The table below lists the volume per atom, elastic constant C12 and lattice parameter c of 16 crystals of the NiAs type, calculated with MACE-MPA-0 in MACE 0.3.16.

```
crystal  volume per atom (Å³)  C12 (GPa)  c (Å)
SmGd                     33.1       29.1  11.61
SmY                      33.0       25.1  11.58
TiAl                     16.4       99.5   9.21
CoRu                     12.5      192.8   8.32
AlRu                     14.0      102.2   7.76
MgTe                     26.6       34.8   6.86
AuSn                     23.8       71.0   5.64
PtBi                     23.6       91.5   5.59
PdS                      16.7      124.5   5.58
PtPb                     23.0       65.8   5.58
PtSb                     21.5      104.9   5.55
NbPt                     19.2      174.4   5.37
NiTe                     18.7       79.5   5.35
NiS                      13.5      113.8   5.30
TiCu                     16.7      106.0   4.74
NbCu                     16.8      205.8   4.74
```

As a rule, the elastic constant C12 tends to be lower where the volume per atom is larger. Against the tendency, the elastic constant C12 of NbPt is higher than that of TiAl (174.4 GPa against 99.5 GPa), even though NbPt has the larger volume per atom (19.2 Å³ against 16.4 Å³). The tendency also fails for NbCu and AlRu. Although the volume per atom of NbCu (16.8 Å³) is larger than that of AlRu (14.0 Å³), the elastic constant C12 of NbCu (205.8 GPa) is higher than that of AlRu (102.2 GPa). Of all entries, SmGd has the largest volume per atom (33.1 Å³), while CoRu has the smallest (12.5 Å³). PdS and NbCu have nearly the same volume per atom (16.7 Å³ and 16.8 Å³), but clearly different elastic constant C12: 124.5 GPa against 205.8 GPa.